This table gives calculated density, lattice parameter c and bulk modulus for 6 crystals of the NiAs type that contain arsenic. The method is PBE, and the program is GPAW. As a rule, PBE gives slightly large volumes and hence slightly low densities.

```
crystal	density (g/cm³)	c (Å)	bulk modulus (GPa)
TaAs	12.1	7.077	172
NbAs	7.9	7.040	159
TiAs	5.7	6.102	117
AlAs	4.5	5.980	83
GaAs	6.0	6.471	71
InAs	6.6	6.853	61
```

The density ranges from 4.5 g/cm³ for AlAs to 12.1 g/cm³ for TaAs. The order by lattice parameter c and the order by density coincide for every crystal in the table. The lattice parameter c hardly separates TaAs from NbAs (7.077 Å against 7.040 Å). Their densities, 12.1 g/cm³ and 7.9 g/cm³, differ clearly.